Calculated change in volume per atom, substitution energy and distance to the site's neighbours of lead-doped crystals that contain arsenic

The table below holds the change in volume per atom, substitution energy and distance to the site's neighbours of 13 lead-doped crystals that contain arsenic, obtained from PET-OMat-S calculations performed in UPET.

```
crystal,crystal structure,defect,change in volume (%),substitution energy (eV),mean distance to neighbours (Å)
Hf3Ru3As2P,P-6,"Pb-doped, cell of 27 atoms",2.7,2.466,2.7826
GaAlAs2,Cm,"Pb-doped, cell of 24 atoms",3.3,1.770,2.7376
GaAl3As4,R3m,"Pb-doped, cell of 32 atoms",2.4,1.768,2.7350
In4Sb3As,P-43m,"Pb-doped, cell of 32 atoms",1.1,0.685,2.9356
Al2In3AsP4,Cm,"Pb-doped, cell of 30 atoms",1.0,1.276,2.6915
GaInAs2,P-4m2,"Pb-doped, cell of 32 atoms",2.4,1.090,2.7782
AlGaSbAs,Pmm2,"Pb-doped, cell of 32 atoms",2.2,1.077,2.8575
In5As2P3,Imm2,"Pb-doped, cell of 30 atoms",1.2,1.062,2.7261
Ga3In3As5P,R3,"Pb-doped, cell of 48 atoms",0.7,0.987,2.7224
AlIn2As2P,P3m1,"Pb-doped, cell of 24 atoms",1.6,1.174,2.7277
GaIn2As2P,P3m1,"Pb-doped, cell of 24 atoms",1.6,1.002,2.7243
Ga2In2AsN3,R3m,"Pb-doped, cell of 32 atoms",1.8,1.855,2.2990
Ga8SbAs7,R3m,"Pb-doped, cell of 48 atoms",1.7,1.392,2.7575
```

With 3.3 %, Pb-doped GaAlAs2 shows the largest change in volume per atom. Pb-doped Ga3In3As5P shows the smallest, with 0.7 %. A larger change in volume per atom mostly goes with a higher substitution energy. Pb-doped GaIn2As2P departs from this trend: its change in volume per atom of 1.6 % exceeds the 1.0 % of Pb-doped Al2In3AsP4, yet its substitution energy of 1.002 eV is lower than the 1.276 eV of Pb-doped Al2In3AsP4. For the 8 crystals that contain indium, the change in volume per atom averages 1.4 %, compared with 2.5 % for the rest.

Each defect is neutral. The reference for exchanged atoms is the corresponding pure element.